The table collects the calculated cohesive energies of 14 crystals of three elements, obtained with AFQMC as implemented in the unnamed plane-wave code. Prior to these calculations, the structures were relaxed with r2SCAN. No calculation is required for the mean atomic mass, which is determined by the formula.

```
crystal,mean atomic mass (u),cohesive energy (eV/atom)
TeSeO6 (R-3),37.8,3.22
AlAgS2 (P3m1),49.7,4.00
Al3InP4 (Pmm2),40.0,4.09
MgAs2O6 (C2/m),30.0,4.34
MgZnO2 (P-4m2),30.4,4.41
BaCaO4 (Cmmm),40.2,4.43
BaSrO4 (Cmmm),48.2,4.51
SrPbO2 (P4/mmm),81.7,4.69
B4AsP3 (Cm),26.4,5.08
SrMg2O3 (Immm),30.7,5.14
Al6AsN5 (P31m),25.6,5.36
SrMgC4 (Cmmm),26.7,5.45
SiCN2 (Pmn2_1),17.0,5.54
LiAlO2 (R-3m),16.5,5.71
```

In most cases, the cohesive energy is lower where the mean atomic mass is higher. Counter to the trend, SrPbO2 shows a cohesive energy of 4.69 eV/atom, which is higher than the 3.22 eV/atom found for TeSeO6, even though SrPbO2 has the higher mean atomic mass (81.7 u against 37.8 u). The highest cohesive energy in the table is found for LiAlO2 (5.71 eV/atom), and the lowest cohesive energy for TeSeO6 (3.22 eV/atom).